Crystals that contain nickel: mean nearest-neighbour distance and density

For 9 crystals that contain nickel we ran PET-OMat-S calculations in UPET 0.3.1. The table shows the resulting mean nearest-neighbour distance and density. The mean atomic mass column is not computed by the method. It is fixed by the formula of each crystal.

```
crystal                mean nearest-neighbour distance (Å)  mean atomic mass (u)  density (g/cm³)
FeNiN (P4/mmm)                                      1.9017                  42.8             7.37
AlCoNi (half-Heusler)                               2.3687                  48.2             5.87
Ti3Ni4 (R-3)                                        2.4445                  54.1             6.85
FeNi3 (Pmmm)                                        2.4855                  58.0             8.76
Ni3PtSi4 (P4/mmm)                                   2.4849                  60.4             8.30
NiCu3 (R-3m)                                        2.5158                  62.3             9.03
NiRu (P-3m1)                                        2.5294                  79.9            10.60
Ni3Pd5 (Cmm2)                                       2.6126                  88.5            10.68
FeCoNiPt (Pm)                                       2.5137                  92.1            12.33
```

Ni3Pd5 comes out on top in mean nearest-neighbour distance, at 2.6126 Å, while FeNiN sits at the bottom with 1.9017 Å. On the whole, a larger mean nearest-neighbour distance goes with a higher mean atomic mass in this table. Expect some exceptions. Not every pair follows this. For NiRu the mean nearest-neighbour distance is 2.5294 Å and the mean atomic mass is 79.9 u. For FeCoNiPt they are 2.5137 Å and 92.1 u. So the larger mean nearest-neighbour distance here comes with the lower mean atomic mass. NiCu3 and FeCoNiPt have nearly the same mean nearest-neighbour distance (2.5158 Å and 2.5137 Å), but their mean atomic mass differs clearly: 62.3 u against 92.1 u.